### Table of substitution energy, distance to the site's neighbours and change in volume per atom for antimony-doped crystals

The following entries cover 17 antimony-doped crystals. Their substitution energy, distance to the site's neighbours and change in volume per atom are calculated values, obtained with SevenNet-l3i5 in SevenNet.

```
crystal   crystal structure                                                             defect  substitution energy (eV)  mean distance to neighbours (Å)  change in volume (%)
Sc3AlN                Pm-3m                                         Sb-doped, cell of 35 atoms                      −1.2                           3.2012                  0.01
PdSe2                  Pa-3                                         Sb-doped, cell of 24 atoms                      −0.3                           2.6620                  1.25
Bi                     R-3m                                         Sb-doped, cell of 32 atoms                       0.0                           3.3079                 −0.38
Si3Sn                  P3m1                                         Sb-doped, cell of 36 atoms                       0.1                           2.5988                 −0.06
SiGe2Pb               P-4m2                                         Sb-doped, cell of 32 atoms                       0.3                           2.6804                  2.22
Nb3Si                 Pm-3n                                         Sb-doped, cell of 32 atoms                       0.5                           2.9428                  1.63
Si4GeSn3                 Cm                                         Sb-doped, cell of 32 atoms                       0.6                           2.6806                  1.55
Si11Ge5                  Pm                                         Sb-doped, cell of 32 atoms                       0.8                           2.6061                  1.16
Si7Ge3                   Cm                                         Sb-doped, cell of 30 atoms                       0.8                           2.5827                  1.38
TiTaSi4                Amm2                                         Sb-doped, cell of 30 atoms                       1.2                           2.7972                  2.44
Cd3TeS2              Cmc2_1                                         Sb-doped, cell of 36 atoms                       1.2                           2.8212                  0.24
CaSnF6                  R-3                                         Sb-doped, cell of 32 atoms                       1.5                           2.0193                  1.47
Si4GeC3               P-43m                                         Sb-doped, cell of 32 atoms                       1.6                           2.5355                  8.12
GeO2               P4_2/mnm  Sb-doped, −2% biaxial strain in the (001) plane, cell of 24 atoms                       1.9                           1.9997                  3.18
W3Si4Ge2               C2/m                                         Sb-doped, cell of 27 atoms                       2.0                           2.7489                  2.39
RuSi              CsCl type                                         Sb-doped, cell of 32 atoms                       2.4                           2.6378                  1.99
Si3Ge3N8               P31c                                         Sb-doped, cell of 28 atoms                       2.6                           2.0174                  2.64
```

- A higher substitution energy generally goes with a larger change in volume per atom in this table, with some exceptions.
- The tendency does not hold for Sb-doped Cd3TeS2 and Sb-doped SiGe2Pb. With a substitution energy of 1.2 eV, Sb-doped Cd3TeS2 exceeds Sb-doped SiGe2Pb (0.3 eV), while its change in volume per atom of 0.24 % is smaller than the 2.22 % of Sb-doped SiGe2Pb.
- Among the entries, 8 crystals contain germanium. Their mean change in volume per atom is 2.83 %, while that of the others is 0.95 %.
- Of the crystals listed, Sb-doped Si4GeC3 has the largest change in volume per atom, at 8.12 %, and Sb-doped Bi the smallest, at −0.38 %.

Only neutral defects are treated, and the energies refer to atoms exchanged with the pure elements.